## Calculated shear modulus, volume per atom, transverse speed of sound and longitudinal speed of sound for crystals of space group Cm that contain phosphorus

This table holds the shear modulus, volume per atom, transverse speed of sound and longitudinal speed of sound of 8 crystals of space group Cm that contain phosphorus. The numbers come from PET-OMAD-S calculations run in UPET 0.3.1.

```json
[
  {"crystal": "Al8AsP7", "shear modulus (GPa)": 36.24, "volume per atom (Å³)": 21.31, "transverse speed of sound (km/s)": 3.83, "longitudinal speed of sound (km/s)": 7.0},
  {"crystal": "AlGaIn4As2P4", "shear modulus (GPa)": 31.32, "volume per atom (Å³)": 24.46, "transverse speed of sound (km/s)": 2.60, "longitudinal speed of sound (km/s)": 4.8},
  {"crystal": "Ta4Nb2AsPC4", "shear modulus (GPa)": 72.30, "volume per atom (Å³)": 13.96, "transverse speed of sound (km/s)": 2.62, "longitudinal speed of sound (km/s)": 5.4},
  {"crystal": "AlGaSbP", "shear modulus (GPa)": 33.26, "volume per atom (Å³)": 24.17, "transverse speed of sound (km/s)": 2.79, "longitudinal speed of sound (km/s)": 5.0},
  {"crystal": "Mg2Be4PN3", "shear modulus (GPa)": 82.48, "volume per atom (Å³)": 9.51, "transverse speed of sound (km/s)": 5.47, "longitudinal speed of sound (km/s)": 9.3},
  {"crystal": "AlGaIn4Sb2P4", "shear modulus (GPa)": 28.71, "volume per atom (Å³)": 26.24, "transverse speed of sound (km/s)": 2.43, "longitudinal speed of sound (km/s)": 4.5},
  {"crystal": "AlInSbP", "shear modulus (GPa)": 24.44, "volume per atom (Å³)": 26.81, "transverse speed of sound (km/s)": 2.31, "longitudinal speed of sound (km/s)": 4.4},
  {"crystal": "In5As2P3", "shear modulus (GPa)": 28.78, "volume per atom (Å³)": 26.49, "transverse speed of sound (km/s)": 2.37, "longitudinal speed of sound (km/s)": 4.4}
]
```

Mg2Be4PN3 has the smallest volume per atom of all entries. AlInSbP has the largest volume per atom. Crystals with a higher shear modulus tend to have a smaller volume per atom. The trend is not strict. For In5As2P3 the shear modulus is 28.78 GPa, for AlGaIn4Sb2P4 it is 28.71 GPa. So In5As2P3 has the higher shear modulus. But the volume per atom of In5As2P3 (26.49 Å³) is larger than that of AlGaIn4Sb2P4 (26.24 Å³).